### Films that contain oxygen: minimum direct gap and ionisation energy

This covers 9 films that contain oxygen. The minimum direct gap and ionisation energy in the table were all obtained from r2SCAN+D3(BJ)-ATM calculations in the unnamed code. For the geometries, I used structures that had already been relaxed with r2SCAN, a different method.

| crystal | crystal structure | film | minimum direct gap (eV) | ionisation energy (eV) |
|---|---|---|---|---|
| TiO2(11-20) | P6_222 | 12.4 Å | 3.65 | 7.6 |
| ZrHf3O8(100) | Cmmm | 10.3 Å | 3.15 | 7.2 |
| KNa2AsO4(100) | I-42m | 11.5 Å | 3.96 | 6.6 |
| LiNbO3(001) | C2/c | 19.6 Å | 3.20 | 6.5 |
| LaYO3(10-10) | R32 | 3.5 Å | 3.87 | 5.1 |
| MgZn4O5(110) | I4/mmm | 6.4 Å | 2.30 | 5.1 |
| AlInCu2O4(10-10) | P-3m1 | 13.3 Å | 1.06 | 4.8 |
| ScIn2Cu3O6(010) | C2/m | 9.8 Å | 0.86 | 4.4 |
| LiNbO2(11-20) | P6_3/mmc | 4.3 Å | 0.41 | 3.0 |

Broadly, the crystals with a higher ionisation energy are the ones with a larger minimum direct gap, though there are exceptions. ZrHf3O8(100) doesn't fit that tendency. Its ionisation energy is higher than that of LaYO3(10-10) (7.2 eV against 5.1 eV), yet its minimum direct gap is smaller (3.15 eV against 3.87 eV). Of all the crystals listed, KNa2AsO4(100) has the largest minimum direct gap and LiNbO2(11-20) the smallest minimum direct gap: 3.96 eV and 0.41 eV, respectively.